Calculated mean nearest-neighbour distance and formation energy for crystals that contain niobium

Below, the mean nearest-neighbour distance and formation energy of 10 crystals that contain niobium are shown. These values were obtained from vdW-DF-cx calculations in SIESTA 5.4.2.

| crystal | structure | mean nearest-neighbour distance (Å) | formation energy (eV/atom) |
|---|---|---|---|
| TaNbW2 | Pmmm | 2.78 | −0.0656 |
| NbW | Cmmm | 2.78 | −0.0615 |
| NbReTe3S | P3m1 | 2.66 | −0.2046 |
| Nb2Al3Pt | P6_3/mmc | 2.62 | −0.6464 |
| NbGe2Sn | P-4m2 | 2.58 | 0.5735 |
| Nb2Al3Ni | P6_3/mmc | 2.56 | −0.4918 |
| NbBr4 | C2/m | 2.53 | −1.4674 |
| CsNbO3 | cubic perovskite | 2.23 | −2.6060 |
| TaNbC2 | R-3m | 2.22 | −0.7235 |
| Ti2NbN3 | Cmcm | 2.11 | −1.9295 |

Crystals with a higher formation energy mostly have a larger mean nearest-neighbour distance as well. This is a tendency, not a strict rule. NbGe2Sn is an exception. Its formation energy is higher than that of TaNbW2 (0.5735 eV/atom against −0.0656 eV/atom). Yet its mean nearest-neighbour distance, 2.58 Å, is smaller than that of TaNbW2, 2.78 Å.